# Results for sheets that contain gallium: band gap and mean nearest-neighbour distance

Below are the band gap and mean nearest-neighbour distance of 12 sheets that contain gallium. They were calculated, not measured. The method was PBEsol, and the program was CP2K.

| crystal | band gap (eV) | mean nearest-neighbour distance (Å) |
|---|---|---|
| GaS | 2.482 | 2.34 |
| GaInS2 | 1.946 | 2.44 |
| GaSe | 2.001 | 2.46 |
| Ga2TeSe | 1.124 | 2.51 |
| GaIn3Se3S | 1.487 | 2.54 |
| GaInSe2 | 1.538 | 2.57 |
| Ga2In6TeSe6S | 1.520 | 2.57 |
| GaIn3TeSe3 | 1.591 | 2.61 |
| Ga2Te2Se | 0.000 | 2.74 |
| GaInTe2S | 0.000 | 2.74 |
| Ga2PbTe4 | 0.000 | 2.89 |
| GaGeSbTe4 | 0.176 | 2.91 |

Taken together, the 7 crystals that contain tellurium average 0.630 eV in band gap. The remaining crystals average 1.891 eV. Crystals with a larger mean nearest-neighbour distance mostly have a smaller band gap. An exception appears with GaIn3TeSe3 and Ga2TeSe. With 2.61 Å, GaIn3TeSe3 has the larger mean nearest-neighbour distance, while Ga2TeSe has 2.51 Å. The band gap of GaIn3TeSe3, 1.591 eV, is larger than the 1.124 eV of Ga2TeSe.